**Sheets that contain selenium: layer spacing and energy above the bulk**

The layer spacing and energy above the bulk given here for 19 sheets that contain selenium are computed values. They come from PET-MAD-S 1.6+D3(BJ) calculations carried out with UPET.

| crystal | form | layer spacing (Å) | energy above the bulk (J/m²) |
|---|---|---|---|
| Bi2Te2Se | 2 layers | 10.213 | 0.36 |
| InSbTe2Se | 3 layers | 9.871 | 0.39 |
| Sb2TeSe2 | 3 layers | 9.829 | 0.38 |
| BiSb3Te2Se4 | 2 layers | 9.821 | 0.34 |
| ScInSe3 | 2 layers | 9.721 | 0.44 |
| BiSbSe3 | 2 layers | 9.620 | 0.37 |
| GaInTeSe | 3 layers | 8.418 | 0.30 |
| GaIn5Se6 | 2 layers | 8.339 | 0.30 |
| GaTlTeSe | 4 layers | 8.272 | 0.33 |
| Ga3Se2S | 2 layers | 7.914 | 0.31 |
| WMoTe2Se2 | 3 layers | 6.772 | 0.48 |
| AgBiP2Se6 | 2 layers | 6.719 | 0.32 |
| MoSe2 | 5 layers | 6.569 | 0.45 |
| ScAuSeS | 2 layers | 6.337 | 0.42 |
| Mo2SeS3 | 3 layers | 6.303 | 0.47 |
| HfSe2 | 5 layers | 6.216 | 0.34 |
| SnSe2 | 5 layers | 6.174 | 0.31 |
| Zr2HfSe6 | 2 layers | 6.160 | 0.34 |
| Sn2SeS3 | 4 layers | 5.994 | 0.31 |

BiSb3Te2Se4 and ScInSe3 are almost equal in layer spacing. They are far apart in energy above the bulk: 0.34 J/m² against 0.44 J/m². Their values of layer spacing are 9.821 Å and 9.721 Å. Knowing the layer spacing of a crystal in this table does not help predict its energy above the bulk.